### Maximum zone-centre phonon frequency without LO shift and bulk modulus in crystals that contain antimony, calculated values

The maximum zone-centre phonon frequency without LO shift and bulk modulus shown for these 9 crystals that contain antimony come from PET-MAD-S 1.6 calculations run in UPET 0.3.1.

```
crystal,structure,"max. phonon at Γ, no LO shift (cm⁻¹)",bulk modulus (GPa)
Al2InSb2As,I-4m2,337.5,53
K2Ge2SbP,P3m1,299.4,33
Ti4AlSbC2,P-6m2,603.8,138
Au4Pb2SbP3,Cm,447.4,66
Ga5SbAs2P2,Cm,350.3,65
Al6Sb3As2P,Cm,389.3,60
Al2CdSnSb4,Cm,313.0,46
Ga2In2Sb3As,Pmm2,221.1,48
GaAlSb2,P-4m2,322.1,50
```

At 138 GPa, the bulk modulus of Ti4AlSbC2 is the highest in the table. That of K2Ge2SbP, at 33 GPa, is the lowest. A higher maximum zone-centre phonon frequency without LO shift mostly goes with a higher bulk modulus. One exception is K2Ge2SbP. It has a higher maximum zone-centre phonon frequency without LO shift than Ga2In2Sb3As, 299.4 cm⁻¹ against 221.1 cm⁻¹, but a lower bulk modulus, 33 GPa against 48 GPa.

These calculations say nothing about whether every crystal listed can be made, and some are known only on paper.